Reading a table of tungsten-doped crystals: change in volume per atom and distance to the site's neighbours

Here 11 tungsten-doped crystals are set out with their change in volume per atom and distance to the site's neighbours. None of these figures is measured: each was computed with MACE-MPA-0 in MACE.

\begin{tabular}{lrrrr}
\hline
crystal & crystal structure & defect & change in volume (\%) & mean distance to neighbours (Å) \\
\hline
ScB2 & P6/mmm & W-doped, cell of 24 atoms & -2.60 & 2.4784 \\
ZrAl & WC type & W-doped, cell of 36 atoms & -1.44 & 2.9515 \\
Ta2NbN3 & P-62m & W-doped, cell of 36 atoms & -0.70 & 2.1609 \\
TiS & WC type & W-doped, cell of 36 atoms & -0.54 & 2.4824 \\
TaNbC2 & P-6m2 & W-doped, cell of 32 atoms & -0.31 & 2.1211 \\
TaNbAl2O8 & Pnc2 & W-doped, cell of 48 atoms & -0.25 & 1.9657 \\
HfTiCN & P4/mmm & W-doped, cell of 32 atoms & -0.09 & 2.2249 \\
ZrTiN2 & R-3m & W-doped, cell of 28 atoms & 0.04 & 2.2103 \\
V5Mo & P-3m1 & W-doped, cell of 36 atoms & 0.80 & 2.6299 \\
YVO4 & I4\_1/a & W-doped, cell of 24 atoms & 0.96 & 1.8461 \\
Cu & fcc & W-doped, cell of 27 atoms & 1.26 & 2.6012 \\
\hline
\end{tabular}

At one end of the range of distances to the site's neighbours stands W-doped ZrAl, with 2.9515 Å. At the other end is W-doped YVO4, with 1.8461 Å. Setting the change in volume per atom against the distance to the site's neighbours, we find no consistent pattern in these crystals.